Computed density of states near the Fermi level, formation energy and mean nearest-neighbour distance for a set of crystals that contain antimony

The table below lists the density of states near the Fermi level, formation energy and mean nearest-neighbour distance of 8 crystals that contain antimony, all calculated with r2SCAN in VASP.

```
crystal     structure  DOS within 0.2 eV of the Fermi level (states/eV per atom)  formation energy (eV/atom)  mean nearest-neighbour distance (Å)
InB4Sb5            Cm                                                        0.1                      0.3605                                 2.34
WMoSbP3            Cm                                                        0.2                     −0.2421                                 2.38
NaCu4Sb2         R-3m                                                        0.2                     −0.1309                                 2.65
In2Cu3Sb         Amm2                                                        0.3                      0.1490                                 2.64
Au4SnSb            R3                                                        0.4                      0.0539                                 2.86
ThSbS          P4/nmm                                                        0.4                     −1.5433                                 2.90
In2Ni6BiSb       Pmm2                                                        0.6                     −0.0211                                 2.50
La2Sb          I4/mmm                                                        1.3                     −1.0807                                 3.33
```

The highest density of states near the Fermi level in the table belongs to La2Sb, at 1.3 states/eV per atom, and the lowest density of states near the Fermi level to InB4Sb5, at 0.1 states/eV per atom. Where the density of states near the Fermi level is higher, the mean nearest-neighbour distance is usually larger too. The rule does not hold for every pair. In2Ni6BiSb has a higher density of states near the Fermi level than NaCu4Sb2 (0.6 states/eV per atom against 0.2 states/eV per atom), yet a smaller mean nearest-neighbour distance (2.50 Å against 2.65 Å).